## Density of states near the Fermi level and work function of films with (100) faces

Here we look at 9 films with (100) faces. For each one, the density of states near the Fermi level and work function were computed with vdW-DF-C09, using SIESTA, and the results are collected in the table. The structures used here were relaxed beforehand with PBE, another method.

| crystal | crystal structure | film | DOS within 0.2 eV of the Fermi level (states/eV per atom) | work function (eV) |
|---|---|---|---|---|
| Co6Pd(100) | C2/m | 12.6 Å | 1.16 | 4.4 |
| Co2Cu4Ag(100) | C2/m | 5.3 Å | 0.75 | 4.7 |
| RuWN(100) | P4/nmm | 4.2 Å | 0.71 | 4.5 |
| SrCoAgAs2(100) | P4/nmm | 8.7 Å | 0.69 | 3.6 |
| GaNi2Bi(100) | Pmn2_1 | 8.1 Å | 0.69 | 4.3 |
| CoNiSi2(100) | Pmn2_1 | 4.8 Å | 0.61 | 4.7 |
| LiFeAs(100) | P4/nmm | 3.8 Å | 0.60 | 4.1 |
| Al4CuRu(100) | I422 | 12.0 Å | 0.51 | 4.1 |
| NiSi(100) | Pnma | 13.0 Å | 0.44 | 4.8 |

Start by finding the ends of the range. Co6Pd(100) has the highest density of states near the Fermi level in the table, 1.16 states/eV per atom, and NiSi(100) has the lowest density of states near the Fermi level, 0.44 states/eV per atom. The work function and the density of states near the Fermi level do not follow each other in any clear way across these crystals. Splitting the table helps here. Crystals that contain cobalt, 4 in all, average 0.80 states/eV per atom in density of states near the Fermi level, and the rest average 0.59 states/eV per atom.